### Calculated maximum atomic spin moment and density of states near the Fermi level for crystals that contain tantalum

We calculate the maximum atomic spin moment and density of states near the Fermi level of 18 crystals that contain tantalum with PBEsol in SIESTA and collect the values in the table below. The formula alone fixes the mean atomic mass, so it is not a calculated result.

| crystal | max. spin moment of an atom (μB) | mean atomic mass (u) | DOS within 0.2 eV of the Fermi level (states/eV per atom) |
|---|---|---|---|
| Ta2CoRu (P4/mmm) | 1.0 | 130.48 | 1.119 |
| TaVTe4 (P2/m) | 1.4 | 123.72 | 0.570 |
| TaCo (WC type) | 0.6 | 119.94 | 1.483 |
| TaNbCo4 (F-43m) | 0.2 | 84.93 | 1.511 |
| Ta2CrC3 (P-3m1) | 1.7 | 74.99 | 0.371 |
| TaFePb2O6 (Pmm2) | 3.4 | 74.72 | 0.277 |
| CaTaFe4 (F-43m) | 1.8 | 74.07 | 0.692 |
| Ta2Nb2CrN5 (C2/m) | 2.5 | 66.97 | 0.411 |
| TaCrN2 (P4/mmm) | 2.5 | 65.24 | 0.430 |
| TaCrN2 (P-6m2) | 0.8 | 65.24 | 0.585 |
| TaCrRu2N4 (P3m1) | 1.7 | 61.39 | 0.743 |
| TiTaAl3Co3 (P-4m2) | 0.2 | 60.82 | 1.047 |
| Ba2TaFeO6 (P4/mmm) | 3.5 | 60.74 | 0.236 |
| TaRuO4 (Cmmm) | 0.1 | 57.67 | 0.639 |
| TaVS5 (Amm2) | 0.9 | 56.03 | 0.611 |
| TaVO4 (Cmmm) | 1.7 | 49.31 | 0.556 |
| TiTaO4 (P-4m2) | 0.7 | 48.80 | 0.739 |
| SrCaTaFeO6 (F-43m) | 3.7 | 46.05 | 0.237 |

A higher density of states near the Fermi level tends to go with a smaller maximum atomic spin moment. Compare Ta2CoRu with TaRuO4: Ta2CoRu has the higher density of states near the Fermi level (1.119 states/eV per atom versus 0.639 states/eV per atom) but the larger maximum atomic spin moment (1.0 μB versus 0.1 μB). The mean maximum atomic spin moment is 3.1 μB for the 4 crystals that contain iron and 1.1 μB for all others.